**Sheets that contain tin and their electron affinity, ionisation energy and minimum direct gap**

So what we're looking at is electron affinity, ionisation energy and minimum direct gap for 8 sheets that contain tin, all calculated with r2SCAN in GPAW 26.7.0. We took the structures as relaxed with r2SCAN+D3(BJ) and then ran the calculations on them.

```
crystal                     form  electron affinity (eV)  ionisation energy (eV)  minimum direct gap (eV)
Sn2Se3S                 2 layers                    5.20                   6.296                     1.20
PtSnS4              single layer                    4.95                   6.402                     1.97
SnS2                    4 layers                    5.16                   7.036                     2.11
Pt2SnSe4S2          single layer                    4.34                   6.272                     1.99
SnSe2       parallel, Se over Se                    5.26                   6.311                     1.38
Sn4TeSe4S3          single layer                    5.25                   6.263                     1.05
GeSnS4              single layer                    4.32                   6.058                     1.93
Hf2SnS6             single layer                    5.45                   6.907                     2.01
```

Now compare ionisation energy with minimum direct gap: crystals with a higher ionisation energy mostly have a larger minimum direct gap too. If you compare Sn2Se3S with GeSnS4, it goes against the trend. Sn2Se3S has the higher ionisation energy (6.296 eV against 6.058 eV), and still its minimum direct gap (1.20 eV) is smaller than that of GeSnS4 (1.93 eV). We can write down one more exception with SnSe2 and Pt2SnSe4S2. The ionisation energy is higher for SnSe2, 6.311 eV compared with 6.272 eV for Pt2SnSe4S2. For minimum direct gap, though, the value of SnSe2, 1.38 eV, is smaller than the value of Pt2SnSe4S2, 1.99 eV.